The Young's modulus and density of crystals of space group I4/mmm that contain palladium

For 7 crystals of space group I4/mmm that contain palladium, the following table gives the Young's modulus and density. All values were calculated with PET-OMat-S, using UPET.

| crystal | Young's modulus (GPa) | density (g/cm³) |
|---|---|---|
| Fe6Co4NiPd | 176.0 | 8.571 |
| Fe2PdPt5 | 209.6 | 16.686 |
| Ag5Pd3 | 96.0 | 10.627 |
| Fe4Pd | 129.9 | 8.661 |
| FePd4Pt3 | 155.9 | 14.667 |
| CuPdSn | 93.5 | 9.320 |
| Al2Ni5Pd | 195.4 | 7.910 |

Looking down the column for Young's modulus, we find the highest value for Fe2PdPt5 (209.6 GPa) and the lowest for CuPdSn (93.5 GPa). The density and the Young's modulus of these crystals do not appear to be related in any clear way.